# A table of band gap and effective hole mass for crystals of space group P3m1

For 7 crystals of space group P3m1, we calculated the band gap and effective hole mass using PBEsol as implemented in GPAW, and the results are collected here. All structures had been relaxed with rev-vdW-DF2 before these calculations. The mean atomic mass is not a calculated result but follows directly from the formula. The calculations say nothing about whether each of these crystals can be made, and a few are so far only on paper.

\begin{tabular}{lrrr}
\hline
crystal & band gap (eV) & mean atomic mass (u) & hole mass (mₑ) \\
\hline
Al2PCl & 0.47 & 30.1 & 1.466 \\
W4Te7Se & 0.62 & 142.3 & 1.341 \\
GeBi3SbS7 & 0.49 & 87.1 & 0.370 \\
ScGeSb3Te7 & 0.39 & 114.7 & 0.133 \\
ScGe2SbTe5 & 0.40 & 105.6 & 0.109 \\
GeBi3SbTe7 & 0.34 & 142.9 & 0.065 \\
Ge2BiSbTe5 & 0.40 & 123.8 & 0.057 \\
\hline
\end{tabular}

Crystals with a larger band gap tend to have a larger effective hole mass as well. An exception appears for Ge2BiSbTe5 and ScGeSb3Te7, where Ge2BiSbTe5 has the larger band gap (0.40 eV against 0.39 eV) but a smaller effective hole mass (0.057 mₑ against 0.133 mₑ). The mean effective hole mass comes to 0.164 mₑ across the 3 crystals that contain bismuth, and to 0.762 mₑ across the others.